For 10 point defects in crystals that contain aluminium we calculated the maximum atomic spin moment and maximum gap near the Fermi level with PBEsol+D3(BJ), using GPAW 26.7.0, and the results are collected in the table below. Before the calculations, the structures were relaxed with a different method, PBEsol.

```
crystal     crystal structure                                                              defect  max. spin moment of an atom (μB)  max. gap near the Fermi level (eV)
Al4Ga3As6P                R3m                   As-on-Al antisite (site 1 of 4), cell of 42 atoms                             0.000                                 0.2
AlP                      Imm2  P vacancy, −1% biaxial strain in the (110) plane, cell of 31 atoms                             0.076                                 1.1
AlGaO3                      –                                   Hg-doped, sheet, cell of 35 atoms                             0.094                                 1.8
AlCuO2                   R-3m                                          Cd-doped, cell of 28 atoms                             0.119                                 1.9
Al3GaO6                    R3                                          Pb-doped, cell of 40 atoms                             0.236                                 2.2
GaAl3N4                 P-43m                                         N vacancy, cell of 31 atoms                             0.118                                 2.5
Al2GaN3                Cmc2_1                                           C-doped, cell of 36 atoms                             0.171                                 2.8
LiAlO2                   R-3m  Pb-doped, +1% biaxial strain in the (0001) plane, cell of 52 atoms                             0.255                                 3.1
LaAlO3                   Imma                                                              25% Ce                             0.918                                 3.5
AlCl3                       –                                                     16.7% Se, sheet                             0.375                                 3.6
```

The largest maximum atomic spin moment in the table belongs to LaAlO3 with 25% Ce, at 0.918 μB, while the As-on-Al antisite in Al4Ga3As6P has the smallest, at 0.000 μB. The maximum atomic spin moment and the maximum gap near the Fermi level broadly rise together: a larger maximum atomic spin moment usually comes with a larger maximum gap near the Fermi level.

Cd-doped AlCuO2 and the N vacancy in GaAl3N4 go against this tendency: with a maximum atomic spin moment of 0.119 μB, Cd-doped AlCuO2 exceeds the N vacancy in GaAl3N4 (0.118 μB) in this respect, yet its maximum gap near the Fermi level, 1.9 eV, is smaller than that of the N vacancy in GaAl3N4, 2.5 eV. The 5 crystals that contain gallium have a mean maximum atomic spin moment of 0.124 μB, compared with 0.349 μB for the others.